Maximum gap near the Fermi level and defect formation energy computed for a set of point defects in crystals that contain nitrogen

The table lists the maximum gap near the Fermi level and defect formation energy of 10 point defects in crystals that contain nitrogen, calculated with PBE in Quantum ESPRESSO.

| crystal | crystal structure | defect | max. gap near the Fermi level (eV) | defect formation energy (eV) |
|---|---|---|---|---|
| Sc4AlN5 | C2/m | Sc vacancy (site 1 of 2), cell of 29 atoms | 0.84 | 8.98 |
| Al2GaInN4 | Pm | Ga vacancy, cell of 31 atoms | 1.07 | 6.94 |
| Si2GeN4 | Cc | N-on-Ge antisite, cell of 28 atoms | 0.69 | 6.85 |
| Mg2SiGeN4 | Pc | Mg vacancy (site 2 of 2), cell of 31 atoms | 2.73 | 6.09 |
| GaAlN2 | Cm | N vacancy (site 5 of 6), cell of 35 atoms | 2.31 | 4.61 |
| LiZnN | half-Heusler | N vacancy, cell of 47 atoms | 1.31 | 2.51 |
| YSc2In2N5 | R3m | N vacancy (next to 3 In and 3 Sc), cell of 29 atoms | 0.33 | 1.84 |
| ScN | zinc blende | Li interstitial, cell of 33 atoms | 2.29 | 0.35 |
| Al3Ga2In3N8 | P3m1 | Ga-on-In antisite (site 1 of 3), cell of 48 atoms | 0.52 | -1.61 |
| ScAlIn4N6 | Cm | Al-on-In antisite (site 3 of 4), cell of 36 atoms | 0.81 | -2.46 |

The Mg vacancy in Mg2SiGeN4 has the largest maximum gap near the Fermi level in the set, 2.73 eV, while the N vacancy in YSc2In2N5 has the smallest maximum gap near the Fermi level, 0.33 eV. Sorting by the maximum gap near the Fermi level gives no clear order in the defect formation energy. The mean maximum gap near the Fermi level is 0.68 eV for the 4 crystals that contain indium and 1.70 eV for the others.

All defects are neutral. Their energies refer to atoms exchanged with the pure elements.